The following table covers 11 crystals that contain yttrium and gives their mean nearest-neighbour distance and density as calculated with MACE-MPA-0+D3(BJ) in MACE. The formula alone sets the mean atomic mass, so this column is not a calculated result.

| crystal | mean nearest-neighbour distance (Å) | density (g/cm³) | mean atomic mass (u) |
|---|---|---|---|
| YSc9Ga2N12 (C2/m) | 2.194 | 4.9 | 33.38 |
| YSc2N3 (Immm) | 2.263 | 4.9 | 36.81 |
| Y3TaO7 (Cmmm) | 2.102 | 6.2 | 50.88 |
| CsYCdSe3 (Cmcm) | 2.832 | 5.1 | 95.19 |
| Ba2YBiO6 (P4/mmm) | 2.309 | 6.8 | 66.85 |
| Y2Si2O7 (C2/m) | 1.751 | 4.0 | 31.45 |
| YAlO3 (R-3) | 1.972 | 4.8 | 32.78 |
| Y7ScIn4N12 (I4/mmm) | 2.368 | 6.5 | 53.94 |
| YScO3 (R32) | 2.156 | 4.6 | 36.37 |
| YAl3N4 (Cmmm) | 2.079 | 4.7 | 28.23 |
| LaYScAlO6 (I-4) | 2.015 | 5.7 | 39.57 |

Crystals with a higher mean atomic mass mostly have a larger mean nearest-neighbour distance as well. Compare LaYScAlO6 and YSc9Ga2N12. The mean atomic mass of LaYScAlO6 is higher, 39.57 u against 33.38 u, yet its mean nearest-neighbour distance of 2.015 Å is smaller than the 2.194 Å of YSc9Ga2N12.

Another exception involves Y3TaO7 and YSc2N3. Y3TaO7 shows the higher mean atomic mass, 50.88 u versus 36.81 u, but its mean nearest-neighbour distance of 2.102 Å is smaller than the 2.263 Å of YSc2N3. The mean nearest-neighbour distance ranges from 1.751 Å for Y2Si2O7 up to 2.832 Å for CsYCdSe3.